Band gap and surface energy for a set of films with (010) faces

For 12 films with (010) faces, the band gap and surface energy were calculated with PBE+D3, using CP2K, and are collected in the table below.

| crystal | crystal structure | film | band gap (eV) | surface energy (J/m²) |
|---|---|---|---|---|
| CaMgF4(010) | Cmmm | 3.6 Å | 3.7 | 0.820 |
| SiGeO4(010) | Pc | 10.2 Å | 3.3 | 1.538 |
| Li2AgBr3(010) | C2/m | 6.0 Å | 2.7 | 0.452 |
| ZnHg2Te3(010) | Imm2 | 13.8 Å | 0.8 | 0.245 |
| GeSnO4(010) | Cmmm | 10.0 Å | 0.7 | 1.274 |
| In3Sb2As(010) | Imm2 | 13.8 Å | 0.3 | 0.501 |
| GaIn2Sb3(010) | Imm2 | 13.5 Å | 0.3 | 0.529 |
| Hg3SeS2(010) | Cm | 19.0 Å | 0.2 | 0.325 |
| GaIn2Sb2As(010) | Imm2 | 13.5 Å | 0.0 | 0.530 |
| Zn2Al3(010) | Immm | 14.2 Å | 0.0 | 1.215 |
| MgAl2Cu(010) | Cmcm | 4.6 Å | 0.0 | 1.350 |
| CuAuSn2(010) | Pnnm | 10.9 Å | 0.0 | 0.947 |

The surface energy does not rise or fall with the band gap in any consistent manner here. Averaged over the 3 crystals that contain indium, the surface energy comes to 0.520 J/m², compared with 0.907 J/m² for the rest.